Calculated volume per atom and net spin moment per atom outside the frozen 4f shells across crystals of space group Immm

Calculations with PBE in VASP 6.6.1 supply the volume per atom and net spin moment per atom outside the frozen 4f shells of 9 crystals of space group Immm, which the following table sets side by side.

```
crystal      volume per atom (Å³)  net moment per atom, without frozen 4f (μB)
ErCr2Fe10                   12.53                                        1.318
SmFe10Mo2                   13.40                                        1.406
TbGa6Fe6                    14.27                                        0.845
HoMn4Al6Fe2                 14.35                                        0.737
LaDyCr10                    16.28                                        0.552
Nd3CoB4                     16.79                                        0.000
Tb3Ga8Ni2Ir                 17.65                                        0.000
Tm12Mn5Sb                   23.98                                        0.405
Tb2Y4GaNi2                  24.79                                        0.000
```

The volume per atom ranges from 12.53 Å³ for ErCr2Fe10 up to 24.79 Å³ for Tb2Y4GaNi2. Crystals with a larger net spin moment per atom outside the frozen 4f shells mostly have a smaller volume per atom. With a net spin moment per atom outside the frozen 4f shells of 0.405 μB, Tm12Mn5Sb outranks Nd3CoB4 at 0.000 μB. Its volume per atom, however, comes out larger: 23.98 Å³ for Tm12Mn5Sb against 16.79 Å³ for Nd3CoB4.